**Computed density of states near the Fermi level and distance to the site's neighbours of titanium-doped crystals that contain oxygen**

The table lists density of states near the Fermi level and distance to the site's neighbours for 7 titanium-doped crystals that contain oxygen, calculated at the PBEsol level with the unnamed plane-wave code.

\begin{tabular}{lrrrr}
\hline
crystal & crystal structure & defect & DOS within 0.4 eV of the Fermi level (states/eV per atom) & mean distance to neighbours (Å) \\
\hline
V2O3 & R-3c & Ti-doped, cell of 40 atoms & 0.517 & 1.995 \\
VO2 & P4\_2/mnm & Ti-doped, cell of 24 atoms & 0.499 & 1.954 \\
Al2NiO4 & spinel & Ti-doped, cell of 28 atoms & 0.444 & 1.973 \\
IrO2 & rutile & Ti-doped, cell of 24 atoms & 0.420 & 1.955 \\
TaIrO4 & Pmn2\_1 & Ti-doped, cell of 24 atoms & 0.366 & 2.010 \\
Nb4O5 & P4\_2/nmc & Ti-doped, cell of 36 atoms & 0.359 & 2.067 \\
Hf2CO & R-3m & Ti-doped, cell of 28 atoms & 0.286 & 2.257 \\
\hline
\end{tabular}

The distance to the site's neighbours of Ti-doped Hf2CO, 2.257 Å, is the largest distance to the site's neighbours listed, while that of Ti-doped VO2, 1.954 Å, is the smallest distance to the site's neighbours. Where the density of states near the Fermi level is higher, the distance to the site's neighbours is mostly smaller. Compare Ti-doped V2O3 with Ti-doped IrO2: the density of states near the Fermi level is 0.517 states/eV per atom against 0.420 states/eV per atom, while the distance to the site's neighbours is 1.995 Å against 1.955 Å, so the distance to the site's neighbours of Ti-doped V2O3 is larger despite its higher density of states near the Fermi level.